## Crystals that contain silicon: calculated lattice thermal conductivity at 300 K, density and minimum optical phonon frequency

The following table gives the lattice thermal conductivity at 300 K, density and minimum optical phonon frequency for 8 crystals that contain silicon. These values come from r2SCAN calculations carried out in the unnamed plane-wave code. The mean atomic mass is not a calculated result but follows directly from the chemical formula.

| crystal | lattice thermal conductivity at 300 K (W/(m K)) | density (g/cm³) | mean atomic mass (u) | min. optical phonon at Γ (cm⁻¹) |
|---|---|---|---|---|
| Ag2SiTe3 (Cmc2_1) | 0.8 | 5.687 | 104.44 | 24 |
| SiGePb (C2/m) | 12.9 | 6.302 | 102.64 | 37 |
| Si7Sn5 (P3m1) | 17.1 | 4.217 | 65.85 | 33 |
| Si3Ge5 (R3m) | 41.5 | 4.273 | 55.93 | 60 |
| SiGe (R-3m) | 65.0 | 3.910 | 50.36 | 92 |
| Zn2SiGeP4 (I-4) | 30.4 | 3.803 | 44.42 | 106 |
| Si7Ge (Amm2) | 72.6 | 2.734 | 33.65 | 97 |
| Si3GeO8 (Cmmm) | 47.8 | 4.834 | 23.74 | 215 |

A higher mean atomic mass is, in most cases, accompanied by a lower minimum optical phonon frequency. SiGePb departs from this trend. Its mean atomic mass is higher than that of Si7Sn5 (102.64 u against 65.85 u), yet its minimum optical phonon frequency is higher (37 cm⁻¹ against 33 cm⁻¹). Si3GeO8 has the highest minimum optical phonon frequency in the table, and Ag2SiTe3 has the lowest minimum optical phonon frequency.